Crystals that contain oxygen and their formation energy and band gap

The formation energy and band gap given here for 17 crystals that contain oxygen are calculated values, obtained with r2SCAN+D3(BJ) in the unnamed plane-wave code. No calculation is involved in the mean atomic mass, which is given by the formula of each crystal.

<table>
<tr><th>crystal</th><th>structure</th><th>formation energy (eV/atom)</th><th>band gap (eV)</th><th>mean atomic mass (u)</th></tr>
<tr><td>LuSbO4</td><td>I4_1/a</td><td>-2.60</td><td>3.08</td><td>60</td></tr>
<tr><td>Zr3HfO8</td><td>Pmm2</td><td>-3.73</td><td>4.14</td><td>48</td></tr>
<tr><td>Zr3HfO8</td><td>Pm-3m</td><td>-3.75</td><td>3.89</td><td>48</td></tr>
<tr><td>LuInCu2O4</td><td>P-3m1</td><td>-1.95</td><td>1.00</td><td>60</td></tr>
<tr><td>LaCuMo2O6</td><td>P4/mmm</td><td>-2.05</td><td>0.00</td><td>49</td></tr>
<tr><td>NbI2O</td><td>C2</td><td>-1.63</td><td>1.08</td><td>91</td></tr>
<tr><td>ZnGa2O4</td><td>spinel</td><td>-2.04</td><td>3.31</td><td>38</td></tr>
<tr><td>Rh2O3</td><td>R-3c</td><td>-0.89</td><td>0.99</td><td>51</td></tr>
<tr><td>MgZnO2</td><td>C2/m</td><td>-2.30</td><td>3.04</td><td>30</td></tr>
<tr><td>BaSrZn2S2O2</td><td>Amm2</td><td>-2.10</td><td>2.77</td><td>56</td></tr>
<tr><td>ZrTiO4</td><td>Pmma</td><td>-3.50</td><td>2.45</td><td>34</td></tr>
<tr><td>Ga2O3</td><td>Pbcn</td><td>-2.06</td><td>3.33</td><td>37</td></tr>
<tr><td>ZnIn2SiO6</td><td>I4/m</td><td>-1.92</td><td>1.24</td><td>42</td></tr>
<tr><td>AlAuO2</td><td>P4/mmm</td><td>-1.22</td><td>0.00</td><td>64</td></tr>
<tr><td>NbBr2O</td><td>C2</td><td>-1.90</td><td>1.09</td><td>67</td></tr>
<tr><td>KHf2BiO6</td><td>C2/m</td><td>-2.72</td><td>3.38</td><td>70</td></tr>
<tr><td>ScZn3InO6</td><td>R3m</td><td>-2.14</td><td>1.86</td><td>41</td></tr>
</table>

Although the formation energy is almost equal for LaCuMo2O6 (-2.05 eV/atom) and ZnGa2O4 (-2.04 eV/atom), the band gap differs markedly, being 0.00 eV and 3.31 eV respectively. As a rule, crystals whose formation energy is higher have a smaller band gap. An exception is formed by Ga2O3 and ZrTiO4: Ga2O3 has the higher formation energy (-2.06 eV/atom against -3.50 eV/atom), yet its band gap is larger (3.33 eV against 2.45 eV). Averaged over the 3 crystals that contain hafnium, the band gap is 3.80 eV, compared with 1.80 eV for the rest of the table.